Calculated Fermi velocity and density of states near the Fermi level of crystals of space group Pm

Using CP2K with PBE, we computed the Fermi velocity and density of states near the Fermi level for a set of 7 crystals of space group Pm, listed in the table that follows.

```
crystal  mean Fermi velocity (×10⁵ m/s)  DOS within 0.2 eV of the Fermi level (states/eV per atom)
NbW2Mo                              7.5                                                       0.43
ScHfCu2                             2.4                                                       0.70
ScNbNi2                             1.9                                                       0.79
ScZrCu2                             2.0                                                       0.83
Zr2CoCu                             2.3                                                       0.92
Ti2CoCu                             2.2                                                       1.00
Nb2CoCu                             2.7                                                       1.02
```

Sorting by density of states near the Fermi level leaves the Fermi velocity without a clear pattern. The highest Fermi velocity belongs to NbW2Mo and the lowest Fermi velocity to ScNbNi2, with 7.5 ×10⁵ m/s and 1.9 ×10⁵ m/s respectively. The 3 crystals that contain niobium have a mean Fermi velocity of 4.0 ×10⁵ m/s, compared with 2.2 ×10⁵ m/s for the rest.